## Crystals that contain aluminium and their entropy at 298 K, Poisson's ratio and Debye temperature

For 9 crystals that contain aluminium, we calculated the entropy at 298 K, Poisson's ratio and Debye temperature with PET-OMAD-S as implemented in UPET.

```
crystal            entropy at 298 K (J/(K·mol of atoms))  Poisson's ratio  elastic Debye temperature (K)
TiAlPd2 (Heusler)                                     37            0.386                            302
Al2CuIr (P4/mmm)                                      29            0.314                            383
AlIn3P4 (P3m1)                                        30            0.300                            315
ScAlRh2 (P4/mmm)                                      28            0.298                            426
TiAlCu (I4mm)                                         28            0.288                            452
Al4SbAs3 (P3m1)                                       30            0.283                            326
Al4SbAs2P (R3m)                                       28            0.282                            351
Al2O3 (C2/m)                                          12            0.266                            840
TaNbAl6 (Cmmm)                                        24            0.212                            508
```

Crystals with a higher entropy at 298 K tend to have a higher Poisson's ratio as well. Al4SbAs3 and ScAlRh2 run against this tendency. Al4SbAs3 has the higher entropy at 298 K of the two (30 J/(K·mol of atoms) against 28 J/(K·mol of atoms)), yet its Poisson's ratio is lower (0.283 against 0.298). The Poisson's ratio is highest for TiAlPd2 and lowest for TaNbAl6.